### Crystals with the fcc structure: density and volume per atom

This table collects density and volume per atom for 15 crystals with the fcc structure, each calculated with RPBE in VASP.

<table>
<tr><th>crystal</th><th>density (g/cm³)</th><th>volume per atom (Å³)</th></tr>
<tr><td>Cs</td><td>1.7</td><td>131.0</td></tr>
<tr><td>Ba</td><td>3.2</td><td>70.4</td></tr>
<tr><td>Pb</td><td>10.4</td><td>33.1</td></tr>
<tr><td>Bi</td><td>10.6</td><td>32.7</td></tr>
<tr><td>Te</td><td>7.3</td><td>29.0</td></tr>
<tr><td>Sn</td><td>6.8</td><td>28.9</td></tr>
<tr><td>Ce</td><td>8.2</td><td>28.4</td></tr>
<tr><td>Sb</td><td>7.2</td><td>28.0</td></tr>
<tr><td>Sc</td><td>2.9</td><td>25.8</td></tr>
<tr><td>As</td><td>6.3</td><td>19.7</td></tr>
<tr><td>Zn</td><td>6.8</td><td>15.9</td></tr>
<tr><td>Tc</td><td>11.0</td><td>14.7</td></tr>
<tr><td>Si</td><td>3.2</td><td>14.6</td></tr>
<tr><td>Cu</td><td>8.5</td><td>12.5</td></tr>
<tr><td>Cr</td><td>7.1</td><td>12.1</td></tr>
</table>

No clear trend links density to volume per atom in this set. The density of a crystal follows from two numbers: the mean atomic mass in u and the volume per atom in Å³. Their ratio, times 1.6605, is the density in g/cm³. Of all entries, Tc has the highest density (11.0 g/cm³) and Cs the lowest (1.7 g/cm³).